Mean nearest-neighbour distance, surface energy and work function were calculated for 14 films with (10-10) faces with PBE in SIESTA and are collected below.

```
crystal	crystal structure	film	mean nearest-neighbour distance (Å)	surface energy (J/m²)	work function (eV)
NiRu(10-10)	R-3m	3.8 Å	2.4796	2.831	4.33
Hf2TiCN2(10-10)	P-3m1	5.5 Å	2.0389	2.827	3.34
ZrN(10-10)	NiAs type	11.0 Å	2.2585	2.210	2.56
PtRh(10-10)	R-3m	6.3 Å	2.6698	2.154	5.14
CuPt(10-10)	R-3m	4.7 Å	2.5596	2.019	5.23
ZrHf(10-10)	R-3m	6.3 Å	3.0062	1.750	3.12
WN(10-10)	wurtzite	7.5 Å	1.9890	1.431	4.13
InCuO2(10-10)	R-3m	4.8 Å	1.9037	1.339	5.38
Zn(10-10)	hcp	6.9 Å	2.6388	0.989	3.55
Ag2O(10-10)	CdI2 type	11.1 Å	2.2661	0.893	4.97
PdSb(10-10)	NiAs type	10.7 Å	2.7416	0.758	4.46
LiTiS2(10-10)	P-3m1	5.9 Å	2.4312	0.713	4.55
AuSn(10-10)	NiAs type	15.3 Å	2.8489	0.641	4.02
GaSe(10-10)	NiAs type	13.3 Å	2.7464	0.336	4.89
```

The table gives no clear link between work function and surface energy. The 3 crystals that contain nitrogen average 3.34 eV in work function. The others average 4.51 eV.